# The mean nearest-neighbour distances of crystals that contain aluminium, as calculated

The table below gives the mean nearest-neighbour distances of 9 crystals that contain aluminium, as calculated with MACE-MPA-0 in MACE 0.3.16. The mean atomic mass is not a result of the calculations but follows directly from the formula.

| crystal | structure | mean nearest-neighbour distance (Å) | mean atomic mass (u) |
|---|---|---|---|
| TaAlOs2 | Heusler | 2.6870 | 147.10 |
| YAlSe3 | R3c | 2.6555 | 70.56 |
| TiAlWC | P6_3mc | 2.2611 | 67.67 |
| Al5CuWMo | P4/mmm | 2.6320 | 59.78 |
| HfAl2PbO6 | I-42m | 2.0213 | 53.56 |
| Mn3Al5Ag2 | P4/mmm | 2.6642 | 51.55 |
| Al4AsP2N | R3m | 2.2191 | 32.35 |
| Al2O3 | Pnma | 1.8873 | 20.39 |
| AlB3N4 | P-43m | 1.6440 | 14.43 |

A tendency can be seen for the mean nearest-neighbour distance to be larger where the mean atomic mass is higher. Against this tendency, TiAlWC has a higher mean atomic mass than Mn3Al5Ag2 (67.67 u against 51.55 u) and still a smaller mean nearest-neighbour distance (2.2611 Å against 2.6642 Å).